This entry lists 8 point defects in crystals that contain manganese together with their defect formation energy, outward shift of the neighbours and maximum shift of a host atom, which I obtained from MACE-MPA-0 calculations in MACE.

| crystal | crystal structure | defect | defect formation energy (eV) | mean outward shift of neighbours (Å) | max. shift of a host atom (Å) |
|---|---|---|---|---|---|
| VMnC2 | P-6m2 | V vacancy, cell of 35 atoms | 3.81 | 0.071 | 0.10 |
| CsMn2P2 | I4/mmm | Cs vacancy, cell of 24 atoms | 0.99 | -0.051 | 0.30 |
| MnFe7N2 | P4/mmm | Mn vacancy, cell of 39 atoms | 1.25 | 0.067 | 0.08 |
| Sc2MnSe4 | spinel | Se vacancy, cell of 27 atoms | 2.94 | 0.675 | 1.75 |
| MnHg | CsCl type | Hg-on-Mn antisite, cell of 32 atoms | -0.29 | 0.111 | 0.11 |
| Mn3Ni2PtSb3 | P3m1 | Sb vacancy (next to 6 Mn, 1 Ni and 3 Pt), cell of 35 atoms | 2.99 | -0.059 | 0.11 |
| MnZnNi6 | P4/mmm | Ni-on-Mn antisite, cell of 32 atoms | 0.67 | -0.024 | 0.03 |
| MnCoSb6 | C2/m | Co-on-Mn antisite, cell of 32 atoms | -0.70 | -0.041 | 0.04 |

As far as I can tell, the outward shift of the neighbours and the maximum shift of a host atom vary independently in this table. The largest outward shift of the neighbours here belongs to the Se vacancy in Sc2MnSe4, at 0.675 Å. At the other end is the Sb vacancy in Mn3Ni2PtSb3, with -0.059 Å.